## Calculated distance to the site's neighbours, density of states near the Fermi level, change in volume per atom and substitution energy for tungsten-doped crystals that contain aluminium

Using the unnamed code with r2SCAN, we calculated the distance to the site's neighbours, density of states near the Fermi level, change in volume per atom and substitution energy of 8 tungsten-doped crystals that contain aluminium. The table summarises these values.

```
crystal      crystal structure                                                               defect  mean distance to neighbours (Å)  DOS within 0.4 eV of the Fermi level (states/eV per atom)  change in volume (%)  substitution energy (eV)
Ti3Al2Mo3C4               P3m1                                            W-doped, cell of 48 atoms                           2.1031                                                        0.4                   0.0                     0.224
AlRu                 CsCl type                                            W-doped, cell of 32 atoms                           2.5905                                                        0.7                   0.8                     0.250
Al5Mo                   P6_322                                            W-doped, cell of 36 atoms                           2.7739                                                        0.2                   0.0                     0.523
TaAl3                   I4/mmm                                            W-doped, cell of 36 atoms                           2.8008                                                        0.2                  -0.6                     0.837
Zr5Al2C3                  R-3m                                            W-doped, cell of 30 atoms                           2.1404                                                        0.3                  -2.4                     1.126
TaNbAl6                   Cmmm  W-doped, −0.75% biaxial strain in the (010) plane, cell of 32 atoms                           2.7893                                                        0.1                  -0.6                     1.219
Ti2AlN                P6_3/mmc                                            W-doped, cell of 32 atoms                           2.1356                                                        0.4                  -0.5                     2.031
ScAl                 CsCl type                                            W-doped, cell of 32 atoms                           2.8400                                                        0.6                  -1.3                     2.094
```

The highest substitution energy in the table belongs to W-doped ScAl (2.094 eV). The lowest substitution energy belongs to W-doped Ti3Al2Mo3C4 (0.224 eV). Crystals with a higher substitution energy mostly have a smaller change in volume per atom, although this is a tendency rather than a strict rule. Compare W-doped Ti2AlN with W-doped Zr5Al2C3. Although the substitution energy of W-doped Ti2AlN (2.031 eV) is higher than that of W-doped Zr5Al2C3 (1.126 eV), the change in volume per atom of W-doped Ti2AlN (-0.5 %) is larger than that of W-doped Zr5Al2C3 (-2.4 %).